Using VASP at the HSE06 level, we calculated the lattice parameter a and effective electron mass of 9 crystals of space group I-42d that contain selenium. The table summarizes the results.

\begin{tabular}{lrr}
\hline
crystal & a (Å) & electron mass (mₑ) \\
\hline
NaInSe2 & 6.6894 & 0.238 \\
NaGaSe2 & 6.5985 & 0.231 \\
NaAlSe2 & 6.5719 & 0.234 \\
SnSe2 & 6.2391 & 0.292 \\
GaAgSe2 & 6.0219 & 0.118 \\
ScCuSe2 & 5.7522 & 0.925 \\
Ga2GeSe & 5.7467 & 0.061 \\
Al2GeSe & 5.7256 & 0.328 \\
Ga2SiSe & 5.6778 & 0.192 \\
\hline
\end{tabular}

With 6.6894 Å, NaInSe2 shows the largest lattice parameter a. Ga2SiSe shows the smallest, with 5.6778 Å. No consistent trend connects the lattice parameter a with the effective electron mass here.

Along the series NaAlSe2 6.5719 Å, NaGaSe2 6.5985 Å, NaInSe2 6.6894 Å, where one element moves down its group, the lattice parameter a rises at each step. A mean lattice parameter a of 6.6199 Å is found for the 3 crystals that contain sodium, against 5.8605 Å for all others. ScCuSe2 (lattice parameter a 5.7522 Å, effective electron mass 0.925 mₑ) and Al2GeSe (lattice parameter a 5.7256 Å, effective electron mass 0.328 mₑ) match in lattice parameter a but not in effective electron mass.